Comparing mean nearest-neighbour distance, density of states near the Fermi level and bulk modulus across crystals of space group Pm-3m

Below are 10 crystals of space group Pm-3m. Their mean nearest-neighbour distance, density of states near the Fermi level and bulk modulus come from calculations with LDA in Quantum ESPRESSO 7.5. The column with the mean atomic mass needs no calculation. The formula is enough to find it.

```
crystal  mean nearest-neighbour distance (Å)  DOS within 0.2 eV of the Fermi level (states/eV per atom)  mean atomic mass (u)  bulk modulus (GPa)
Te                                    3.1310                                                       0.53                   128               61.93
Hf4C3N                                2.2749                                                       0.18                    96              278.38
Sc3AlPb                               2.6995                                                       0.44                    74               54.13
Sc3AuN                                2.3302                                                       1.32                    69              139.90
LaSc3B                                2.5670                                                       1.40                    57               68.23
Ti3CdC                                2.2463                                                       0.71                    54              171.13
Sc3InN                                2.3651                                                       0.44                    53              124.29
Sc3AlN                                2.3432                                                       0.44                    35              124.88
Ti4C3N                                2.1190                                                       0.22                    30              294.00
LaB6                                  1.8362                                                       0.13                    29              188.25
```

The largest mean nearest-neighbour distance belongs to Te, with 3.1310 Å. The smallest mean nearest-neighbour distance belongs to LaB6, with 1.8362 Å. Crystals with a larger mean nearest-neighbour distance mostly have a lower bulk modulus. This is a trend, not a strict rule.

The trend does not hold for Te and Sc3AlPb. Te has a mean nearest-neighbour distance of 3.1310 Å and Sc3AlPb one of 2.6995 Å. Still, the bulk modulus of Te is higher: 61.93 GPa against 54.13 GPa. For mean nearest-neighbour distance, Hf4C3N and Ti3CdC are almost equal (2.2749 Å and 2.2463 Å). For bulk modulus, they are clearly apart (278.38 GPa and 171.13 GPa).